### Crystals of space group Fm-3m that contain oxygen: maximum atomic spin moment, density of states near the Fermi level and degree of spin polarisation near the Fermi level

We consider 16 crystals of space group Fm-3m that contain oxygen. Their maximum atomic spin moment, density of states near the Fermi level and degree of spin polarisation near the Fermi level, given in the table, are results of PBEsol calculations carried out in GPAW 26.7.0. The geometries were not optimized anew: they had been relaxed beforehand with PBE. The mean atomic mass is given for reference. It is determined by the formula rather than by the calculations.

<table>
<tr><th>crystal</th><th>max. spin moment of an atom (μB)</th><th>DOS within 0.2 eV of the Fermi level (states/eV per atom)</th><th>degree of spin polarisation (%)</th><th>mean atomic mass (u)</th></tr>
<tr><td>Ba2FeMoO6</td><td>3.66</td><td>0.206</td><td>100.0</td><td>52.2</td></tr>
<tr><td>Cd2CoTeO6</td><td>2.59</td><td>0.601</td><td>90.5</td><td>50.7</td></tr>
<tr><td>CoGe2TeO6</td><td>2.50</td><td>0.629</td><td>96.2</td><td>42.8</td></tr>
<tr><td>La2TiCoO6</td><td>2.46</td><td>0.505</td><td>74.8</td><td>48.1</td></tr>
<tr><td>La2CoSnO6</td><td>2.42</td><td>0.615</td><td>80.8</td><td>55.1</td></tr>
<tr><td>Sr2ZrFeO6</td><td>1.70</td><td>0.359</td><td>100.0</td><td>41.8</td></tr>
<tr><td>ZrFePb2O6</td><td>1.64</td><td>0.368</td><td>100.0</td><td>65.7</td></tr>
<tr><td>Ba2RuSnO6</td><td>1.47</td><td>0.474</td><td>86.4</td><td>59.0</td></tr>
<tr><td>Sr2RuSnO6</td><td>1.38</td><td>0.435</td><td>90.2</td><td>49.1</td></tr>
<tr><td>Ba2TiRuO6</td><td>1.22</td><td>0.307</td><td>55.5</td><td>52.0</td></tr>
<tr><td>Ba2LaIrO6</td><td>1.12</td><td>0.403</td><td>69.3</td><td>70.2</td></tr>
<tr><td>Ba2CaOsO6</td><td>1.00</td><td>0.529</td><td>64.0</td><td>60.1</td></tr>
<tr><td>Sr2ZnReO6</td><td>0.65</td><td>0.432</td><td>79.2</td><td>52.3</td></tr>
<tr><td>Ba2TaRuO6</td><td>0.60</td><td>0.402</td><td>61.6</td><td>65.3</td></tr>
<tr><td>Sr2MgReO6</td><td>0.49</td><td>0.425</td><td>44.6</td><td>48.2</td></tr>
<tr><td>TaRuPb2O6</td><td>0.45</td><td>0.424</td><td>32.9</td><td>79.2</td></tr>
</table>

A general tendency may be observed here: the higher the degree of spin polarisation near the Fermi level, the larger, as a rule, the maximum atomic spin moment. One exception is Sr2RuSnO6. Its degree of spin polarisation near the Fermi level of 90.2 % exceeds the 74.8 % of La2TiCoO6, while its maximum atomic spin moment, at 1.38 μB, is smaller than that of La2TiCoO6, at 2.46 μB. If we separate the 3 crystals that contain iron from the rest, we find a mean degree of spin polarisation near the Fermi level of 100.0 % for them and of 71.2 % for the others.